Lattice parameter c, elastic constant C13 and volume per atom of crystals of the NiAs type that contain lead

The table below lists the lattice parameter c, elastic constant C13 and volume per atom of 6 crystals of the NiAs type that contain lead, calculated with r2SCAN in the unnamed plane-wave code.

```
crystal   c (Å)  C13 (GPa)  volume per atom (Å³)
SiPb     7.3276       46.6                25.083
AuPb     5.6591       54.8                25.497
PtPb     5.5173       75.0                22.296
PdPb     5.5707       76.6                22.015
RhPb     5.8110       99.1                20.608
IrPb     5.6570      123.7                21.011
```

A larger volume per atom tends to come with a lower elastic constant C13 in this table. AuPb and SiPb go against this: AuPb has a volume per atom of 25.497 Å³ and SiPb one of 25.083 Å³, but the elastic constant C13 is 54.8 GPa for AuPb and 46.6 GPa for SiPb, so that of AuPb is higher. Of all the crystals listed, IrPb comes out with the highest elastic constant C13 (123.7 GPa), while SiPb has the lowest (46.6 GPa).